The following table contains calculated values of formation energy and volume per atom for 12 crystals that contain sulfur. The calculations were carried out in CP2K 2026.2 with PBE+D4. The mean atomic mass is not calculated in the same way as the other columns. It is obtained from the formula alone.

```
crystal       structure  mean atomic mass (u)  formation energy (eV/atom)  volume per atom (Å³)
CuS            P4_2/mmc                 47.80                       −0.21                 17.76
Li3PSeS3             Cm                 28.37                       −0.94                 19.78
Cu2AuAsSe3S          Cm                 83.49                       −0.03                 21.82
Zn3CdS4            Amm2                 54.60                       −0.83                 22.06
Zn2CdSe2S         I-4m2                 72.20                       −0.71                 23.55
Sb2S3              C2/m                 67.94                       −0.32                 23.78
Mg3CdSe2S2           Cm                 50.92                       −1.19                 24.86
BiSb3Se2S4           Cm                 86.04                       −0.36                 25.05
CdHgS2            P-4m2                 94.28                       −0.48                 25.73
CdS5             Pmn2_1                 45.45                       −0.10                 27.56
Zn2Cd4Te4SeS         C2                100.15                       −0.54                 29.92
CdHgTeS            Pmm2                118.16                       −0.32                 30.30
```

In this table, mean atomic mass and formation energy are not related in any clear way. The formation energy ranges from −1.19 eV/atom for Mg3CdSe2S2 to −0.03 eV/atom for Cu2AuAsSe3S.